The table lists the maximum zone-centre phonon frequency without LO shift and shear modulus of 13 crystals that contain scandium, as calculated with PET-OMAD-S in UPET.

\begin{tabular}{lrr}
\hline
crystal & max. phonon at Γ, no LO shift (cm⁻¹) & shear modulus (GPa) \\
\hline
LuScPt2Bi2 (R3m) & 215 & 45 \\
NaSc2HgTe4 (P4/mmm) & 220 & 23 \\
ScAlSb2 (R3m) & 298 & 7 \\
ScAlP2 (R-3m) & 322 & 51 \\
ScAlInAs3 (Imm2) & 342 & 12 \\
ScVSiGe (Pmc2\_1) & 425 & 74 \\
Sc3TlC (Pm-3m) & 437 & 81 \\
Sc4InN5 (C2/m) & 596 & 130 \\
ScAl2B5As8 (Cm) & 615 & 43 \\
YScN2 (C2) & 616 & 132 \\
ScAlIn2N4 (P2/m) & 621 & 108 \\
Y3Sc4N7 (C2/m) & 630 & 136 \\
ScV2GaO8 (P-1) & 842 & 57 \\
\hline
\end{tabular}

A tendency is seen for the shear modulus to rise with the maximum zone-centre phonon frequency without LO shift: a higher maximum zone-centre phonon frequency without LO shift mostly goes with a higher shear modulus. One exception is given by ScV2GaO8, whose maximum zone-centre phonon frequency without LO shift (842 cm⁻¹) is higher than that of Sc4InN5 (596 cm⁻¹) while its shear modulus (57 GPa) is lower than that of Sc4InN5 (130 GPa). A further exception is found for ScAlInAs3 and LuScPt2Bi2: the maximum zone-centre phonon frequency without LO shift of ScAlInAs3 is higher (342 cm⁻¹ against 215 cm⁻¹), yet its shear modulus is lower (12 GPa against 45 GPa).